Computed density and mean nearest-neighbour distance for crystals of space group Pmmm

We calculated the density and mean nearest-neighbour distance of 13 crystals of space group Pmmm with PBEsol, using VASP 6.6.1, and collected the results in the table below.

```
crystal       density (g/cm³)  mean nearest-neighbour distance (Å)
BaCaTiNbO6               5.47                               2.1461
TaWMo2Si8                7.96                               2.6072
Hf3VO8                   9.78                               2.1127
SrCaZrPtO6               6.50                               2.1523
Zr5HfN6                  8.48                               2.2618
MgZn3Cd2O6               6.85                               2.1721
HfW3O8                  10.41                               1.9935
Zr2GaRh                  8.39                               2.8584
ZrTi2MoSi4               5.46                               2.5724
AgAu7                   18.22                               2.8733
MgSnS2                   4.13                               2.6665
ZrTi2VSi2Ge2             5.98                               2.5789
AgPt                    16.04                               2.7651
```

Of all entries, AgAu7 has the highest density (18.22 g/cm³) and MgSnS2 the lowest density (4.13 g/cm³). Sorting by density leaves the mean nearest-neighbour distance scattered without a visible pattern. Zr5HfN6 and Zr2GaRh are almost level in density, at 8.48 g/cm³ and 8.39 g/cm³. In mean nearest-neighbour distance they are well apart, at 2.2618 Å and 2.8584 Å.